Formation energy and band gap for a set of crystals of space group C2 that contain bismuth

In the table below are the formation energy and band gap of 15 crystals of space group C2 that contain bismuth. These values were not taken from elsewhere but calculated by us with PBE in VASP 6.6.1. We list the mean atomic mass only for reference, since it follows from the chemical formula and not from the calculations.

| crystal | formation energy (eV/atom) | mean atomic mass (u) | band gap (eV) |
|---|---|---|---|
| TaNb3Bi4 | 0.36 | 162 | 0.000 |
| TaNbBi2 | 0.44 | 173 | 0.000 |
| V3Al3BiSb2 | 0.02 | 76 | 0.000 |
| Mg10GaBi | −0.04 | 43 | 0.000 |
| AlGa3Bi2Sb2 | −0.06 | 112 | 0.000 |
| Ag4AuBi | 0.03 | 140 | 0.000 |
| Cd4Bi6ICl | −0.16 | 155 | 0.251 |
| BiSbTe3 | −0.07 | 143 | 0.343 |
| RbTlBi2O4 | −1.16 | 96 | 1.965 |
| RbKBi2O4 | −1.37 | 76 | 2.035 |
| RbAgBi2O4 | −1.03 | 84 | 2.051 |
| RbNaBi2O4 | −1.34 | 74 | 2.111 |
| TiWBi2O8 | −2.02 | 65 | 2.139 |
| RbLiBi2O4 | −1.36 | 72 | 2.247 |
| Cs2BiSbO4 | −1.44 | 83 | 2.268 |

On the whole, crystals with a larger band gap tend to have a lower formation energy, although the trend is not without exceptions. Against this trend, RbNaBi2O4 combines a larger band gap than RbKBi2O4 (2.111 eV versus 2.035 eV) with a formation energy that is higher (−1.34 eV/atom versus −1.37 eV/atom).

Not all of the crystals considered here are necessarily accessible in practice, as calculations of this kind cannot show that, and some exist only on paper.